For 7 films that contain cerium, we calculated the mean nearest-neighbour distance, surface energy and work function with PBEsol in the unnamed plane-wave code, and the results are collected below.

\begin{tabular}{lrrrrr}
\hline
crystal & crystal structure & film & mean nearest-neighbour distance (Å) & surface energy (J/m²) & work function (eV) \\
\hline
CeAl3(111) & Cu3Au type & 19.9 Å & 2.959 & 1.313 & 3.45 \\
Ce2AsN(11-20) & R-3m & 5.6 Å & 2.508 & 1.345 & 3.03 \\
CeNiAs(11-20) & P6\_3/mmc & 8.1 Å & 2.496 & 1.573 & 3.48 \\
CeCu2SiGe(100) & I4mm & 4.1 Å & 2.466 & 1.657 & 3.98 \\
CeGaNi2As(100) & I4mm & 4.1 Å & 2.365 & 1.372 & 4.02 \\
CeCo2Si2(100) & I4/mmm & 5.8 Å & 2.365 & 2.172 & 4.02 \\
CeB6(111) & Pm-3m & 4.7 Å & 1.790 & 1.894 & 4.12 \\
\hline
\end{tabular}

CeCo2Si2(100) has the highest surface energy in the table, at 2.172 J/m², while CeAl3(111) has the lowest surface energy, at 1.313 J/m². Broadly speaking, crystals whose mean nearest-neighbour distance is larger mostly have a lower surface energy.

This does not hold for CeCu2SiGe(100) and CeGaNi2As(100). The mean nearest-neighbour distance of CeCu2SiGe(100) is larger (2.466 Å against 2.365 Å), but its surface energy of 1.657 J/m² is higher than the 1.372 J/m² of CeGaNi2As(100). Taking only the 3 crystals that contain arsenic, the mean surface energy is 1.430 J/m². For the others it is 1.759 J/m².